The table below collects the density and formation energy of 18 crystals that contain iridium, all of which were calculated at the TM level with VASP.

```
crystal,density (g/cm³),formation energy (eV/atom)
PtIr (R-3m),22.1,0.09
TaIr3 (Cu3Au type),21.4,-0.68
HfTaIr6 (Fm-3m),21.1,-0.75
IrRu (C2/m),17.6,-0.03
RhIr (R-3m),17.6,-0.02
NbCo2Ir (Heusler),12.6,-0.06
Fe2IrSn (F-43m),12.3,-0.10
MgZrTlIr (F-43m),11.8,-0.28
IrO2 (rutile),11.5,-0.82
TiZnGaIr (F-43m),10.9,-0.55
MgZrInIr (F-43m),9.9,-0.51
BaTiGaIr (F-43m),9.8,0.13
IrSe2 (rutile),9.5,-0.02
MgTiGaIr (F-43m),9.4,-0.58
SrTiGaIr (F-43m),9.3,-0.10
MgZrAlIr (F-43m),8.5,-0.62
IrS2 (rutile),8.1,-0.20
Al5Ir (I4/mcm),5.6,-0.39
```

Within this table, the density and the formation energy show no clear relation to each other.

Calculations of this kind do not show whether all of these crystals can be made, and some of them exist only on paper.